Elastic constant C33, band gap, density of states near the Fermi level and shear modulus across crystals that contain scandium

Below are 6 crystals that contain scandium with their elastic constant C33, band gap, density of states near the Fermi level and shear modulus, all computed at the PBE level using the unnamed code.

| crystal | C33 (GPa) | band gap (eV) | DOS within 0.2 eV of the Fermi level (states/eV per atom) | shear modulus (GPa) |
|---|---|---|---|---|
| Sc2VN3 (P-3m1) | 477.2 | 0.00 | 0.3 | 170.8 |
| Sc3BN4 (I4/mmm) | 587.0 | 0.00 | 0.0 | 113.5 |
| Sc5PN4 (R-3m) | 324.8 | 0.00 | 0.2 | 110.9 |
| YScGe (I4/mmm) | 173.9 | 0.00 | 1.3 | 47.8 |
| BaSc4Si3 (P4/mmm) | 74.9 | 0.00 | 0.7 | 37.3 |
| NaSc2HgTe4 (P4/mmm) | 88.0 | 0.00 | 0.3 | 21.6 |

- The highest shear modulus in the table belongs to Sc2VN3 (170.8 GPa), the lowest to NaSc2HgTe4 (21.6 GPa).
- As the shear modulus rises, the elastic constant C33 mostly rises too, though not in every case.
- Despite a shear modulus of 170.8 GPa, higher than the 113.5 GPa of Sc3BN4, Sc2VN3 has an elastic constant C33 of 477.2 GPa, which is lower than the 587.0 GPa of Sc3BN4.
- Averaged over the 3 entries that contain nitrogen, the shear modulus is 131.7 GPa. For the rest it is 35.6 GPa.

With PBE, calculated band gaps tend to fall below the measured values.